## Calculated change in volume per atom and density of states near the Fermi level of point defects in crystals that contain nickel

We calculated the change in volume per atom and density of states near the Fermi level of 14 point defects in crystals that contain nickel at the LDA level with VASP. The values are listed in the table below.

| crystal | crystal structure | defect | change in volume (%) | DOS within 0.4 eV of the Fermi level (states/eV per atom) |
|---|---|---|---|---|
| NiRu | R-3m | 6.25% Pt, −0.8% biaxial strain in the (0001) plane | 0.972 | 1.327 |
| NiPd | R-3m | 12.5% Al | 0.985 | 1.318 |
| Zr6NiTe2 | P-62m | 8.33% Hf | −0.319 | 0.715 |
| Fe2CoNiB4 | Pm | 12.5% Al | 6.900 | 0.570 |
| Al8Co3Ni4Rh | P4/mmm | 12.5% Cd | 2.986 | 0.507 |
| TiNiSi2 | P4/mmm | 25% Pd | 3.085 | 0.485 |
| LaNiBN | P4/nmm | Cu-doped, cell of 32 atoms | 0.491 | 0.389 |
| Ni3PtSi4 | R3 | 6.25% Ge | 0.814 | 0.377 |
| NiSi2 | fluorite | 12.5% Bi | 11.729 | 0.350 |
| NiAg5Sn2 | Pmm2 | 12.5% Ge | −0.507 | 0.334 |
| Al6NiRu | P-6m2 | Mn-doped, cell of 32 atoms | −0.901 | 0.317 |
| CoNi3Si8 | Pmmm | Cu-doped, cell of 24 atoms | 1.710 | 0.248 |
| Co2NiSi6 | P-3m1 | 4.17% Ge | 0.575 | 0.230 |
| CoNiSi4 | R-3m | 6.25% Sn | 3.396 | 0.203 |

Across the table, the change in volume per atom is largest for NiSi2 with 12.5% Bi (11.729 %) and smallest for Mn-doped Al6NiRu (−0.901 %). The data do not reveal any clear connection between the change in volume per atom and the density of states near the Fermi level.